**Mean nearest-neighbour distance and band gap across crystals of space group Immm that contain oxygen**

This entry covers 14 crystals of space group Immm that contain oxygen. Their mean nearest-neighbour distance and band gap come from PBEsol calculations run in Quantum ESPRESSO. Unlike the other columns, the mean atomic mass is not computed but simply read off from the formula.

| crystal | mean nearest-neighbour distance (Å) | band gap (eV) | mean atomic mass (u) |
|---|---|---|---|
| AlO | 1.89 | 1.8 | 21.5 |
| TiSi3O8 | 1.79 | 1.7 | 21.7 |
| Ti3SiO8 | 1.85 | 1.6 | 25.0 |
| HfTiSi2O8 | 1.84 | 1.4 | 34.2 |
| Si3PbO8 | 1.81 | 2.0 | 35.0 |
| Zr3TiO8 | 2.01 | 2.6 | 37.5 |
| HfTi3O8 | 1.96 | 2.0 | 37.5 |
| Ge3PbO8 | 1.92 | 0.5 | 46.1 |
| Ba3SrO8 | 1.87 | 2.3 | 52.3 |
| Sn3PbO8 | 2.08 | 0.2 | 57.6 |
| SiPb3O8 | 1.94 | 0.0 | 64.8 |
| SnPb3O8 | 2.11 | 0.0 | 72.4 |
| IrW3O8 | 1.97 | 0.0 | 72.6 |
| AgPt2SbO4 | 2.01 | 0.0 | 85.5 |

The largest mean nearest-neighbour distance belongs to SnPb3O8, and the smallest to TiSi3O8. In general, where the mean atomic mass is higher, the mean nearest-neighbour distance is larger too, with some exceptions. It does not hold for Si3PbO8 and AlO. Here the crystal with the higher mean atomic mass, Si3PbO8 (35.0 u against 21.5 u), is also the one whose mean nearest-neighbour distance is smaller (1.81 Å against 1.89 Å). The same break in the trend shows up for SiPb3O8 and Zr3TiO8. Although SiPb3O8 has the higher mean atomic mass of the two (64.8 u versus 37.5 u), its mean nearest-neighbour distance (1.94 Å) is smaller than that of Zr3TiO8 (2.01 Å). In the series Si3PbO8 1.81 Å, Ge3PbO8 1.92 Å, Sn3PbO8 2.08 Å, only one element changes, moving down its group, and the mean nearest-neighbour distance goes up at every step.